Calculated shear modulus, bulk modulus, density and formation energy of crystals that contain magnesium

For 8 crystals that contain magnesium, the shear modulus, bulk modulus, density and formation energy were calculated with MACE-MPA-0+D3(BJ), using MACE, and are summarised in the table.

| crystal | structure | shear modulus (GPa) | bulk modulus (GPa) | density (g/cm³) | formation energy (eV/atom) |
|---|---|---|---|---|---|
| Mg2SiGeO6 | C2/m | 94.4 | 197.7 | 4.7 | −2.5424 |
| MgSc2SnO6 | P-6m2 | 32.3 | 150.4 | 4.5 | −2.8374 |
| MgSc4HfIn2O12 | C2 | 23.7 | 110.9 | 4.7 | −2.9993 |
| MgSiAs2O8 | Amm2 | 38.4 | 70.3 | 4.0 | −1.8445 |
| MgAg2GeS4 | Aem2 | 12.9 | 58.6 | 4.2 | −0.5875 |
| Mg3ZnSe4 | P3m1 | 18.2 | 52.7 | 3.7 | −1.1019 |
| MgZnCl4 | C2/m | 16.4 | 30.5 | 3.0 | −1.6871 |
| MgAsSe3 | R-3 | 14.6 | 27.0 | 4.6 | −0.5296 |

The highest bulk modulus in the table is found for Mg2SiGeO6 (197.7 GPa), the lowest for MgAsSe3 (27.0 GPa). On the whole, the bulk modulus is lower where the formation energy is higher, although the tendency is not strict.

An exception is seen for Mg2SiGeO6 and MgSc4HfIn2O12: Mg2SiGeO6 has the higher formation energy of the two (−2.5424 eV/atom against −2.9993 eV/atom), yet its bulk modulus is higher (197.7 GPa against 110.9 GPa). Among the 4 crystals that contain oxygen, the bulk modulus averages 132.3 GPa, against 42.2 GPa among the others. These results do not show that every crystal listed can be made. Some of them exist only on paper.